**Mean nearest-neighbour distance and net spin moment per atom of crystals of four elements**

Listed are 10 crystals of four elements and their mean nearest-neighbour distance and net spin moment per atom. The calculations used PBEsol and were carried out in the unnamed plane-wave code.

| crystal | structure | mean nearest-neighbour distance (Å) | net moment per atom (μB) |
|---|---|---|---|
| Mn2FeC6N6 | P-31m | 1.3636 | 0.67 |
| ZrNb2Co7Mo3 | R3m | 2.4784 | 0.06 |
| TiNbAl2Co8 | P3m1 | 2.4150 | 0.38 |
| Ni2Ru2SiGe | P4mm | 2.3512 | 0.23 |
| MnFeSeS | R3m | 2.3373 | 1.24 |
| ZrVCN | P3m1 | 2.1528 | 0.07 |
| Ta2NbVSe16 | I422 | 2.5552 | 0.03 |
| PrBi2IO4 | P4/mmm | 2.4437 | 0.23 |
| Zn4Cd3CuO8 | Cm | 2.0010 | 0.06 |
| InNi2AsO6 | R3 | 1.9260 | 0.00 |

Knowing the net spin moment per atom of a crystal here says little about its mean nearest-neighbour distance. MnFeSeS has the largest net spin moment per atom in the table, 1.24 μB. The smallest net spin moment per atom belongs to InNi2AsO6, at 0.00 μB.